Crystals of three elements: densities of states near the Fermi level

The table gives calculated values of the densities of states near the Fermi level for 12 crystals of three elements. The calculations were done in CP2K 2026.2 with rev-vdW-DF2. The crystal structures used here had been relaxed beforehand with a different method, PBE+D3(BJ). It should be said that the mean atomic mass is taken from the formula and not from the calculations.

```json
[
  {"crystal": "WBiBr", "structure": "P-6m2", "mean atomic mass (u)": 158, "DOS within 0.2 eV of the Fermi level (states/eV per atom)": 0.82},
  {"crystal": "Ru2I3Br3", "structure": "Amm2", "mean atomic mass (u)": 103, "DOS within 0.2 eV of the Fermi level (states/eV per atom)": 0.78},
  {"crystal": "NbPtS4", "structure": "P2/m", "mean atomic mass (u)": 69, "DOS within 0.2 eV of the Fermi level (states/eV per atom)": 0.60},
  {"crystal": "TiNbS4", "structure": "P-6m2", "mean atomic mass (u)": 45, "DOS within 0.2 eV of the Fermi level (states/eV per atom)": 0.51},
  {"crystal": "TiTaS4", "structure": "P-6m2", "mean atomic mass (u)": 60, "DOS within 0.2 eV of the Fermi level (states/eV per atom)": 0.47},
  {"crystal": "In4Au3Sn", "structure": "P4mm", "mean atomic mass (u)": 146, "DOS within 0.2 eV of the Fermi level (states/eV per atom)": 0.43},
  {"crystal": "ZrTaS4", "structure": "P2/m", "mean atomic mass (u)": 67, "DOS within 0.2 eV of the Fermi level (states/eV per atom)": 0.35},
  {"crystal": "NbW2S6", "structure": "Cm", "mean atomic mass (u)": 73, "DOS within 0.2 eV of the Fermi level (states/eV per atom)": 0.32},
  {"crystal": "Ti3Se5S", "structure": "P3m1", "mean atomic mass (u)": 63, "DOS within 0.2 eV of the Fermi level (states/eV per atom)": 0.30},
  {"crystal": "TiPt2Se6", "structure": "P-3m1", "mean atomic mass (u)": 101, "DOS within 0.2 eV of the Fermi level (states/eV per atom)": 0.27},
  {"crystal": "ZrSnSe4", "structure": "P2/m", "mean atomic mass (u)": 88, "DOS within 0.2 eV of the Fermi level (states/eV per atom)": 0.24},
  {"crystal": "HfTeSe", "structure": "P3m1", "mean atomic mass (u)": 128, "DOS within 0.2 eV of the Fermi level (states/eV per atom)": 0.21}
]
```

Looking at the density of states near the Fermi level, the two ends of the range are WBiBr with 0.82 states/eV per atom and HfTeSe with 0.21 states/eV per atom. No clear tendency links the density of states near the Fermi level to the mean atomic mass in these results. The mean density of states near the Fermi level is 0.26 states/eV per atom for the 4 crystals that contain selenium and 0.54 states/eV per atom for the others.